For 6 point defects in crystals that contain gallium, the density of states near the Fermi level, outward shift of the neighbours and maximum shift of a host atom were calculated with LDA, using GPAW. The results are given in the following table.

| crystal | crystal structure | defect | DOS within 0.4 eV of the Fermi level (states/eV per atom) | mean outward shift of neighbours (Å) | max. shift of a host atom (Å) |
|---|---|---|---|---|---|
| Nb2GaC | P6_3/mmc | Ga vacancy, cell of 31 atoms | 0.429 | -0.01 | 0.078 |
| YTi2Ga4 | I4/mmm | Ga vacancy, cell of 27 atoms | 0.831 | -0.03 | 0.159 |
| GaSiGe2 | P1 | Ga vacancy (next to 3 Ga, 4 Ge and 3 Si), cell of 31 atoms | 0.380 | -0.04 | 0.228 |
| Ga2Cu | P4/mmm | Ga vacancy, cell of 23 atoms | 0.300 | -0.07 | 0.140 |
| GaInTe2 | R-3m | In vacancy, cell of 27 atoms | 0.360 | -0.07 | 0.188 |
| AlGa3Sb2As2 | P3m1 | Sb vacancy (site 2 of 2), cell of 31 atoms | 0.110 | -0.29 | 0.544 |

In general, the density of states near the Fermi level is higher where the outward shift of the neighbours is larger. Against the tendency, the Ga vacancy in Nb2GaC shows a larger outward shift of the neighbours than the Ga vacancy in YTi2Ga4 (-0.01 Å against -0.03 Å) together with a lower density of states near the Fermi level (0.429 states/eV per atom against 0.831 states/eV per atom). Of all entries, the Ga vacancy in YTi2Ga4 has the highest density of states near the Fermi level (0.831 states/eV per atom) and the Sb vacancy in AlGa3Sb2As2 the lowest (0.110 states/eV per atom).